# Calculated ionisation energy, band gap and electron affinity for films with (11-20) faces that contain nitrogen

This log entry collects the ionisation energy, band gap and electron affinity of 9 films with (11-20) faces that contain nitrogen, calculated at the HSE06@PBE level in GPAW. No relaxation was part of these runs. The structures had already been relaxed with r2SCAN.

| crystal | crystal structure | film | ionisation energy (eV) | band gap (eV) | electron affinity (eV) |
|---|---|---|---|---|---|
| NaCNO(11-20) | R3m | 3.5 Å | 7.6 | 6.221 | 1.408 |
| MgSiN2(11-20) | R-3m | 8.5 Å | 5.5 | 3.652 | 1.890 |
| AlBN2(11-20) | R3m | 5.7 Å | 6.2 | 3.947 | 2.257 |
| GaBN2(11-20) | P3m1 | 8.6 Å | 6.0 | 3.307 | 2.679 |
| AlBPN(11-20) | P3m1 | 11.1 Å | 5.4 | 2.320 | 3.099 |
| GaAlN2(11-20) | P3m1 | 6.3 Å | 6.7 | 3.505 | 3.189 |
| Al2GaN3(11-20) | P-3m1 | 8.7 Å | 5.5 | 1.709 | 3.815 |
| MgGeN2(11-20) | R3m | 8.0 Å | 5.8 | 1.881 | 3.946 |
| InAlN2(11-20) | P3m1 | 5.0 Å | 5.9 | 1.653 | 4.278 |

Sorting by band gap roughly reverses the order by electron affinity, with a larger band gap usually meaning a smaller electron affinity. Compared with MgSiN2(11-20), AlBN2(11-20) has a larger band gap, 3.947 eV against 3.652 eV, and nevertheless a larger electron affinity, 2.257 eV against 1.890 eV.